## Crystals that contain tungsten: volume per atom and density

The table covers 9 crystals that contain tungsten. Its columns give the volume per atom and density, computed with r2SCAN in VASP. Mean atomic mass comes from the chemical formula alone. No calculation was needed for it.

```
crystal     structure  mean atomic mass (u)  volume per atom (Å³)  density (g/cm³)
Ti3Nb2W3N8       P3m1                  62.1                  10.2             10.1
NbWO4         P-42_1m                  56.8                  11.5              8.2
TaCo4W          P-6m2                 100.1                  12.0             13.8
WMoN             P2/m                  97.9                  12.1             13.5
Ti2VWSi8         C222                  46.3                  13.4              5.7
W3MoSi6Ge2         Pm                  80.1                  13.8              9.6
Nb2WMoSi8        Cmm2                  57.5                  14.0              6.8
BaCaW2O8          I-4                  56.1                  15.0              6.2
TaNb2Ru2W        P4mm                 125.5                  16.2             12.9
```

Crystals with a higher mean atomic mass tend to have a higher density as well. The rule is not strict. Compare W3MoSi6Ge2 and Ti3Nb2W3N8. W3MoSi6Ge2 has the higher mean atomic mass, 80.1 u against 62.1 u. But its density, 9.6 g/cm³, is lower than the 10.1 g/cm³ of Ti3Nb2W3N8.

W3MoSi6Ge2 has the heavier atoms, yet it is the less dense of the two. The reason is space. Its volume per atom is 13.8 Å³, against 10.2 Å³ for Ti3Nb2W3N8. Density is mean atomic mass over volume per atom, so this settles it. The density ranges from 5.7 g/cm³ for Ti2VWSi8 to 13.8 g/cm³ for TaCo4W.